## Table of maximum zone-centre phonon frequency without LO shift, density and elastic constant C33 for crystals that contain lithium

I calculated the maximum zone-centre phonon frequency without LO shift, density and elastic constant C33 of 10 crystals that contain lithium with PET-OMat-S in UPET, and the table below lists the results.

| crystal | max. phonon at Γ, no LO shift (cm⁻¹) | density (g/cm³) | C33 (GPa) |
|---|---|---|---|
| Na2LiCuTe2 (P-6m2) | 412 | 4.17 | 22.44 |
| Li4InAgSi2 (R-3m) | 375 | 4.10 | 104.17 |
| Li6CoSn2 (P-62m) | 359 | 3.49 | 86.74 |
| SrLiGaP2 (I-4m2) | 435 | 3.75 | 97.05 |
| Li3Hf2Ir3B (R3m) | 650 | 12.78 | 236.42 |
| Li7VO6 (R3) | 684 | 2.62 | 162.24 |
| Li4Cr3NiO8 (R-3m) | 563 | 4.25 | 182.67 |
| Li2Zn2AsP (R3m) | 378 | 4.12 | 132.78 |
| Li18Si3Pb5 (P3m1) | 407 | 4.38 | 84.64 |
| LiNbO3 (R3c) | 851 | 4.44 | 209.47 |

LiNbO3 has the highest maximum zone-centre phonon frequency without LO shift in the table (851 cm⁻¹), and Li6CoSn2 has the lowest maximum zone-centre phonon frequency without LO shift (359 cm⁻¹). Crystals with a higher maximum zone-centre phonon frequency without LO shift mostly have a higher elastic constant C33 as well, though not in every case. I note Na2LiCuTe2 as an exception. Against Li4InAgSi2, it has the higher maximum zone-centre phonon frequency without LO shift (412 cm⁻¹ against 375 cm⁻¹), while its elastic constant C33 is lower (22.44 GPa against 104.17 GPa). SrLiGaP2 and Li2Zn2AsP also go against the trend. SrLiGaP2 has the higher maximum zone-centre phonon frequency without LO shift of the two (435 cm⁻¹ against 378 cm⁻¹), but its elastic constant C33 is lower than that of Li2Zn2AsP (97.05 GPa against 132.78 GPa). I split the table: the 3 crystals that contain oxygen average 699 cm⁻¹ in maximum zone-centre phonon frequency without LO shift, the remaining ones 431 cm⁻¹.